# Computed maximum atomic spin moments of some crystals that contain lithium

Here we compare 11 crystals that contain lithium by their maximum atomic spin moments. The values are not measured but calculated, with r2SCAN in VASP. The crystal structures had been relaxed beforehand with another method, PBE+U. The column for mean atomic mass is included for comparison. It is fixed by the formula rather than obtained from the calculations.

| crystal | mean atomic mass (u) | max. spin moment of an atom (μB) |
|---|---|---|
| Li2MnNiO3 (P2_12_12_1) | 25.1 | 4.3 |
| LiFeSnO4 (Imma) | 35.1 | 4.2 |
| Cs2Li4Fe2O5 (P2_1/c) | 37.3 | 3.5 |
| Li3Co3TeO8 (C2/m) | 30.2 | 3.0 |
| Li2Cr3BiO8 (R-3m) | 36.2 | 2.9 |
| Li2AlCoF7 (Imma) | 21.2 | 2.8 |
| LiNiHgF6 (P-31c) | 42.2 | 2.2 |
| Li3VRuO5 (P-1) | 25.3 | 1.6 |
| Li2VAgO3 (P4_2/mnm) | 31.5 | 1.3 |
| Li2La2V3O10 (I4/mmm) | 35.6 | 1.0 |
| Li7VO6 (R3) | 14.0 | 0.0 |

In this table, maximum atomic spin moment and mean atomic mass show no clear relation to each other.